Films that contain manganese: calculated maximum atomic spin moment and work function

The table lists the maximum atomic spin moment and work function of 9 films that contain manganese, as calculated at the PW91 level with SIESTA 5.4.2. The crystal structures had been relaxed beforehand with PBEsol.

| crystal | crystal structure | film | max. spin moment of an atom (μB) | work function (eV) |
|---|---|---|---|---|
| MnPt3(111) | Cu3Au type | 11.2 Å | 4.067 | 5.2 |
| MnPdTe2(11-20) | P-3m1 | 8.3 Å | 3.842 | 4.6 |
| MnNi3(111) | Cu3Au type | 8.1 Å | 3.756 | 4.5 |
| MnRh2Ge(110) | Heusler | 4.3 Å | 4.129 | 4.4 |
| MnRh(110) | CsCl type | 4.2 Å | 3.840 | 4.4 |
| Mn2CoNi(110) | P4/mmm | 8.1 Å | 3.602 | 4.4 |
| MnCoNi2B2(110) | Fmm2 | 7.2 Å | 3.468 | 4.2 |
| Mn3Sn(0001) | P6_3/mmc | 8.5 Å | 2.975 | 4.2 |
| KMnCoAs2(100) | I-4m2 | 7.6 Å | 3.415 | 3.6 |

The largest maximum atomic spin moment in the table is found for MnRh2Ge(110) (4.129 μB), and the smallest for Mn3Sn(0001) (2.975 μB). A larger work function is, in most cases, accompanied by a larger maximum atomic spin moment. Not every pair fits. For MnPdTe2(11-20) the work function is 4.6 eV and the maximum atomic spin moment is 3.842 μB. For MnRh2Ge(110) they are 4.4 eV and 4.129 μB. The maximum atomic spin moment of MnPdTe2(11-20) is smaller, although its work function is larger.